Below are density, formation energy and volume per atom of 7 crystals that contain rubidium, all computed with r2SCAN in VASP 6.6.1.

```
crystal,structure,density (g/cm³),formation energy (eV/atom),volume per atom (Å³)
Cs2Rb2Au7Sn2,R3m,8.441,-0.4122,31.067
RbZnBi,P4/nmm,6.008,-0.3359,33.153
Rb3Bi,Fm-3m,4.235,-0.4678,45.621
Rb2Ni3S4,Fmmm,3.929,-0.8889,22.315
Rb3Bi,P6_3/mmc,3.903,-0.3849,49.502
Rb2Li2SeS,P2_1/m,3.273,-1.4001,25.019
Rb2Sr8Si3S5,Fmm2,3.260,-1.1400,31.594
```

- By and large, the crystals with the higher formation energy are also those with the higher density.
- Against this tendency, the formation energy of Rb3Bi (P6_3/mmc) exceeds that of Rb3Bi (Fm-3m) (-0.3849 eV/atom against -0.4678 eV/atom), while its density is lower: 3.903 g/cm³ against 4.235 g/cm³.
- The 3 entries that contain sulfur average 3.487 g/cm³ in density, against 5.647 g/cm³ for all other entries.